Transverse speed of sound, elastic constant C12 and formation energy of crystals that contain arsenic

For 14 crystals that contain arsenic, we calculated transverse speed of sound, elastic constant C12 and formation energy with PBE in GPAW. The results are in the table.

| crystal | transverse speed of sound (km/s) | C12 (GPa) | formation energy (eV/atom) |
|---|---|---|---|
| MoSiAs (P4/nmm) | 3.44 | 136.65 | -0.2606 |
| BaCa2AsP (P4mm) | 1.78 | 9.93 | -1.0384 |
| TiAs (P6_3/mmc) | 3.51 | 75.80 | -0.9241 |
| Ru2SiAs (Heusler) | 3.16 | 167.32 | -0.2093 |
| ScAsO4 (I-4) | 1.80 | -7.20 | -2.1374 |
| Sr4As2O (I4/mmm) | 2.71 | 17.33 | -1.5992 |
| Si3As4 (P-43m) | 3.07 | 38.48 | -0.0152 |
| In3AsP2 (P3m1) | 2.43 | 37.56 | -0.2489 |
| MnAs2O6 (P-31m) | 3.50 | 135.82 | -1.2072 |
| InAs (rock salt) | 1.98 | 28.96 | -0.0458 |
| Ge3As4 (P-43m) | 2.36 | 32.77 | -0.0007 |
| GaAs (wurtzite) | 2.79 | 39.72 | -0.3361 |
| RbAsF6 (R-3) | 1.29 | 4.57 | -2.3989 |
| NaCuAs (P6_3/mmc) | 2.13 | 58.84 | -0.2087 |

In elastic constant C12, ScAsO4 sits at the bottom with -7.20 GPa. Ru2SiAs sits at the top with 167.32 GPa. Where the elastic constant C12 is higher, the transverse speed of sound is usually higher too. Compare Ru2SiAs and TiAs. Ru2SiAs has a higher elastic constant C12 (167.32 GPa, against 75.80 GPa for TiAs), but a lower transverse speed of sound (3.16 km/s, against 3.51 km/s). For the 3 crystals that contain silicon, the elastic constant C12 averages 114.15 GPa. The remaining crystals average 39.46 GPa.